Using VASP at the PBE level, the surface energy, band gap and mean nearest-neighbour distance were obtained for 7 films with (100) faces. They are listed below.

```
crystal,crystal structure,film,surface energy (J/m²),band gap (eV),mean nearest-neighbour distance (Å)
FeNi(100),C2/m,16.4 Å,2.0,0.000,2.46
TaAl2Ni(100),I-4m2,3.8 Å,1.7,0.000,2.54
ZrTiO4(100),I-4m2,7.8 Å,0.6,2.932,1.92
Pb5Te4Se(100),C2/m,6.6 Å,0.4,0.652,2.98
ZnAg2SiSe4(100),I-4,6.0 Å,0.3,1.603,2.36
Na5SrCaP3(100),I-4m2,5.0 Å,0.3,0.656,2.84
SnSiO4(100),P-42_1m,4.5 Å,0.3,2.552,1.70
```

Crystals with a larger band gap mostly have a smaller mean nearest-neighbour distance. The tendency does not hold for Na5SrCaP3(100) and FeNi(100). Although Na5SrCaP3(100) has the larger band gap of the two (0.656 eV, 0.000 eV), its mean nearest-neighbour distance of 2.84 Å is larger than the 2.46 Å of FeNi(100).